**Worked example: extinction coefficient at 193 nm and mean nearest-neighbour distance of crystals of three elements**

Using VASP 6.6.1 with LAK, extinction coefficient at 193 nm and mean nearest-neighbour distance were computed for 19 crystals of three elements, and these values make up the table below. Unlike the other columns, the mean atomic mass comes from the chemical formula, not from the calculations.

| crystal | structure | extinction coefficient at 193 nm | mean atomic mass (u) | mean nearest-neighbour distance (Å) |
|---|---|---|---|---|
| Mg2PN3 | Cmc2_1 | 0.391 | 20 | 1.780 |
| W3MoO12 | I4mm | 0.931 | 52 | 1.817 |
| ZnSiO3 | R3c | 0.167 | 28 | 1.825 |
| MgSiO3 | Cmcm | 0.043 | 20 | 1.847 |
| ZnGeO3 | R3c | 0.452 | 37 | 1.906 |
| SrTiO3 | cubic perovskite | 0.769 | 37 | 2.135 |
| Mg4SeO3 | Pm-3m | 0.492 | 28 | 2.327 |
| CuInS2 | P-4m2 | 1.676 | 61 | 2.400 |
| MgGeP2 | I-42d | 2.440 | 40 | 2.404 |
| CdGeP2 | I-42d | 2.434 | 62 | 2.427 |
| NiIrGe2 | Pmc2_1 | 2.501 | 99 | 2.428 |
| YCuS2 | P-4m2 | 1.413 | 54 | 2.465 |
| Al8Pt3Ru5 | Pm-3m | 1.431 | 82 | 2.583 |
| Li2AlRh | F-43m | 1.170 | 36 | 2.597 |
| Li2GaRh | F-43m | 1.002 | 47 | 2.611 |
| Al8Pt5Ru3 | Pm-3m | 1.383 | 93 | 2.629 |
| Mg4Se3O | Pm-3m | 1.424 | 44 | 2.636 |
| NbCo2Ag | Heusler | 1.821 | 80 | 2.643 |
| Al8Pt7Ru | Pm-3m | 1.637 | 105 | 2.652 |

Next, set extinction coefficient at 193 nm against mean atomic mass. On the whole, the crystals with a higher extinction coefficient at 193 nm are those with a higher mean atomic mass. MgGeP2 runs against this trend. Its extinction coefficient at 193 nm is higher than that of Al8Pt5Ru3 (2.440 against 1.383), yet its mean atomic mass is lower (40 u against 93 u). At the top of the range stands NiIrGe2, with an extinction coefficient at 193 nm of 2.501. At the bottom stands MgSiO3, with 0.043.